Computed ionisation energy, electron affinity and minimum direct gap for films with (11-20) faces

For 17 films with (11-20) faces, the table lists the ionisation energy, electron affinity and minimum direct gap as computed with PBEsol+D3. I ran all calculations in GPAW 26.7.0. The geometries come from an earlier relaxation with PBEsol, not from the method used for the properties.

\begin{tabular}{lrrrrr}
\hline
crystal & crystal structure & film & ionisation energy (eV) & electron affinity (eV) & minimum direct gap (eV) \\
\hline
Bi2TeSe(11-20) & R-3m & 4.7 Å & 4.23 & 4.04 & 0.2 \\
SnGeSiC(11-20) & P3m1 & 7.4 Å & 4.61 & 4.34 & 0.3 \\
AlGaInAs3(11-20) & P3m1 & 6.2 Å & 5.14 & 4.85 & 0.6 \\
Ga2InP3(11-20) & P3m1 & 5.9 Å & 5.37 & 4.93 & 0.7 \\
In2BAs3(11-20) & P3m1 & 8.0 Å & 4.76 & 4.08 & 0.9 \\
Cd2HgTe2Se(11-20) & P3m1 & 9.0 Å & 5.26 & 4.20 & 1.1 \\
AlGaPN(11-20) & P3m1 & 7.0 Å & 5.36 & 4.27 & 1.1 \\
Al2InAsP2(11-20) & P3m1 & 10.0 Å & 5.44 & 4.52 & 1.1 \\
Ga3SbAsP(11-20) & P3m1 & 8.1 Å & 4.81 & 3.94 & 1.3 \\
Cd2PI(11-20) & P3m1 & 8.7 Å & 5.29 & 3.96 & 1.3 \\
Al2PN(11-20) & P3m1 & 6.9 Å & 5.31 & 3.82 & 1.5 \\
In2SbAs(11-20) & R3m & 4.5 Å & 4.86 & 3.53 & 1.6 \\
MgZnNF(11-20) & P-6m2 & 7.0 Å & 4.59 & 3.16 & 1.6 \\
Zn2Cd2TeS3(11-20) & P3m1 & 6.1 Å & 5.63 & 3.77 & 1.9 \\
Ga3AsP2(11-20) & P3m1 & 3.9 Å & 5.49 & 3.77 & 1.9 \\
AlGaAsN(11-20) & P3m1 & 3.6 Å & 5.52 & 3.26 & 2.3 \\
BeO(11-20) & wurtzite & 8.1 Å & 7.16 & 0.46 & 6.7 \\
\hline
\end{tabular}

Crystals with a larger minimum direct gap tend to have a smaller electron affinity. An exception: Al2InAsP2(11-20) has a larger minimum direct gap than Bi2TeSe(11-20) (1.1 eV against 0.2 eV), yet its electron affinity of 4.52 eV is larger than the 4.04 eV of Bi2TeSe(11-20). Of all entries, BeO(11-20) has the largest minimum direct gap (6.7 eV) and Bi2TeSe(11-20) the smallest (0.2 eV).